## Calculated volume per atom, formation energy, density of states near the Fermi level and density for a set of crystals that contain hafnium

Below are 8 crystals that contain hafnium with their volume per atom, formation energy, density of states near the Fermi level and density. The values were calculated with rSCAN, using VASP.

| crystal | structure | volume per atom (Å³) | formation energy (eV/atom) | DOS within 0.2 eV of the Fermi level (states/eV per atom) | density (g/cm³) |
|---|---|---|---|---|---|
| ZrHf2C3 | I4/mmm | 12.60 | -1.1434 | 0.1 | 10.637 |
| HfC | rock salt | 12.39 | -1.1861 | 0.1 | 12.770 |
| HfWN2 | P-6m2 | 10.79 | -0.9762 | 0.2 | 15.024 |
| HfPdTe4 | P-3m1 | 29.64 | -0.6279 | 0.3 | 7.426 |
| HfWSi | I4mm | 16.65 | -0.2271 | 0.4 | 12.978 |
| Hf2Ti3N5 | I4/mmm | 10.41 | -1.9742 | 0.4 | 9.105 |
| Hf2W3N5 | P-6m2 | 10.72 | -0.8167 | 0.4 | 15.163 |
| HfCo2Si2 | I4/mmm | 13.02 | -0.7202 | 0.4 | 8.989 |

The volume per atom ranges from 10.41 Å³ for Hf2Ti3N5 to 29.64 Å³ for HfPdTe4. There is a tendency for the volume per atom to be larger in crystals whose formation energy is higher. Compare Hf2W3N5 with ZrHf2C3: formation energy -0.8167 eV/atom against -1.1434 eV/atom, volume per atom 10.72 Å³ against 12.60 Å³. The formation energy of Hf2W3N5 is higher, and still its volume per atom is smaller. For the 3 crystals that contain nitrogen, the volume per atom averages 10.64 Å³. The remaining crystals average 16.86 Å³.